### Table of volume per atom and density of states near the Fermi level for crystals that contain tellurium

Table lists 7 crystals that contain tellurium with volume per atom and density of states near the Fermi level, calculated with PBEsol in SIESTA 5.4.2.

| crystal | volume per atom (Å³) | DOS within 0.2 eV of the Fermi level (states/eV per atom) |
|---|---|---|
| InSbTe2S (Cm) | 28.1 | 0.5 |
| Zn2Si2Te3S3 (C2/m) | 21.6 | 0.3 |
| Hg3PbTe3Se (P4/mmm) | 27.6 | 0.4 |
| NbTeF2 (P4/mmm) | 22.1 | 0.6 |
| ZnCdTe2 (R-3m) | 25.4 | 0.4 |
| Al3CuTe2S3 (P-62m) | 27.8 | 0.2 |
| NaSc2AgTe2Se2 (P4/mmm) | 23.1 | 0.3 |

The table gives no clear link between volume per atom and density of states near the Fermi level. Hg3PbTe3Se and Al3CuTe2S3 match closely in volume per atom (27.6 Å³ vs 27.8 Å³) while differing in density of states near the Fermi level (0.4 states/eV per atom vs 0.2 states/eV per atom).